### Shear modulus, density and bulk modulus: crystals that contain strontium

Each of the 6 crystals that contain strontium in this table has its shear modulus, density and bulk modulus given, calculated with WC in SIESTA 5.4.2.

\begin{tabular}{lrrrr}
\hline
crystal & structure & shear modulus (GPa) & density (g/cm³) & bulk modulus (GPa) \\
\hline
BaSrTiSnO6 & F-43m & 105.51 & 6.18 & 168 \\
Sr2TiO4 & I4/mmm & 83.57 & 5.05 & 140 \\
SrSb2O6 & P-31m & 44.46 & 5.31 & 98 \\
SrBiSbO6 & P312 & 39.22 & 6.09 & 89 \\
Sr3SnO & Pm-3m & 40.89 & 5.00 & 51 \\
Sr2AsBr & R-3m & 19.38 & 4.27 & 33 \\
\hline
\end{tabular}

Crystals with a higher density mostly have a higher bulk modulus too. SrBiSbO6 and Sr2TiO4 go against this. SrBiSbO6 has the higher density, 6.09 g/cm³ to 5.05 g/cm³, while its bulk modulus of 89 GPa is lower than the 140 GPa of Sr2TiO4. The density of Sr2TiO4 is 5.05 g/cm³, that of Sr3SnO 5.00 g/cm³, close to each other. Yet the bulk modulus is 140 GPa for Sr2TiO4 and 51 GPa for Sr3SnO.